# Computed density of states near the Fermi level, net spin moment per atom, degree of spin polarisation near the Fermi level and formation energy for a set of crystals of space group P6_3/mmc

Calculations with PBE in VASP yielded the density of states near the Fermi level, net spin moment per atom, degree of spin polarisation near the Fermi level and formation energy of 11 crystals of space group P6_3/mmc, which are listed below.

| crystal | DOS within 0.2 eV of the Fermi level (states/eV per atom) | net moment per atom (μB) | degree of spin polarisation (%) | formation energy (eV/atom) |
|---|---|---|---|---|
| V3Ga | 1.4 | 0.298 | 3 | -0.09 |
| Cr2GeC | 1.0 | 0.091 | 9 | -0.11 |
| TiCuBi | 0.8 | 0.335 | 18 | 0.09 |
| MnCoPb | 0.8 | 1.414 | 25 | 0.39 |
| InCoNi | 1.3 | 0.308 | 48 | 0.19 |
| FeNiGe | 1.0 | 0.779 | 57 | -0.16 |
| NaFeSn | 1.2 | 0.886 | 71 | 0.29 |
| SrVS3 | 0.7 | 0.149 | 79 | -1.27 |
| VPbS3 | 0.7 | 0.107 | 79 | -0.54 |
| BaVS3 | 0.7 | 0.151 | 82 | -1.38 |
| CrHI | 0.3 | 1.333 | 100 | 0.05 |

The density of states near the Fermi level ranges from 0.3 states/eV per atom for CrHI to 1.4 states/eV per atom for V3Ga. Crystals with a higher degree of spin polarisation near the Fermi level tend to have a lower density of states near the Fermi level. An exception is NaFeSn: its degree of spin polarisation near the Fermi level (71 %) is higher than that of TiCuBi (18 %), yet its density of states near the Fermi level (1.2 states/eV per atom) is higher than that of TiCuBi (0.8 states/eV per atom). InCoNi and Cr2GeC likewise do not follow the tendency. With 48 %, the degree of spin polarisation near the Fermi level of InCoNi is higher than the 9 % of Cr2GeC, but its density of states near the Fermi level (1.3 states/eV per atom) is higher than that of Cr2GeC (1.0 states/eV per atom). Averaged over the 3 crystals that contain sulfur, the density of states near the Fermi level is 0.7 states/eV per atom, and over the others 1.0 states/eV per atom.